Listed below are 10 crystals that contain ruthenium with their volume per atom and Young's modulus. All values were calculated with rev-vdW-DF2, using CP2K.

| crystal | structure | volume per atom (Å³) | Young's modulus (GPa) |
|---|---|---|---|
| RuS2 | Pa-3 | 15.00 | 308.21 |
| RuAsP | Pmn2_1 | 16.03 | 291.76 |
| RuSi | CsCl type | 12.71 | 277.90 |
| AlRu | CsCl type | 13.55 | 271.09 |
| HfRu | CsCl type | 16.86 | 261.86 |
| GaRu | CsCl type | 13.88 | 237.07 |
| RuSbAs | Pmn2_1 | 19.81 | 212.89 |
| RuSb2 | Pnnm | 22.37 | 183.74 |
| RuBi2 | Pnnm | 25.25 | 134.69 |
| RuS2 | P6_3/mmc | 17.72 | 61.46 |

Broadly, as the Young's modulus rises here, the volume per atom falls. RuS2 (Pa-3) and RuSi are an exception. The Young's modulus of RuS2 (Pa-3), 308.21 GPa, exceeds that of RuSi, 277.90 GPa, yet the volume per atom of RuS2 (Pa-3) is larger: 15.00 Å³ against 12.71 Å³. Of the crystals listed, RuBi2 has the largest volume per atom (25.25 Å³). The smallest belongs to RuSi (12.71 Å³).